The longitudinal speed of sound, elastic constant C44 and Young's modulus of some crystals that contain ruthenium

Below are 9 crystals that contain ruthenium. Their longitudinal speed of sound, elastic constant C44 and Young's modulus come from calculations with SevenNet-l3i5 in SevenNet.

```
crystal,longitudinal speed of sound (km/s),C44 (GPa),Young's modulus (GPa)
SrRuSe3 (cubic perovskite),3.48,7,13.1
AlCoRu (half-Heusler),5.54,22,67.5
Ti2AlRu (P4/mmm),5.59,28,72.9
RuMoSi (half-Heusler),5.51,37,64.1
Co2RuSi6 (P-3m1),6.07,51,64.8
RuBiO3 (R3c),4.54,55,108.6
NiRu5 (P-3m1),5.70,66,214.5
FeCo6RuSi8 (R3),6.61,67,193.8
BaRuO3 (cubic perovskite),6.00,72,178.0
```

The Young's modulus and the elastic constant C44 tend to rise together. A crystal with a higher Young's modulus usually has a higher elastic constant C44 too. An exception is AlCoRu. Its Young's modulus is higher than that of RuMoSi, at 67.5 GPa against 64.1 GPa. Its elastic constant C44 is lower, though, at 22 GPa against 37 GPa. The Young's modulus is highest for NiRu5, at 214.5 GPa. It is lowest for SrRuSe3, at 13.1 GPa.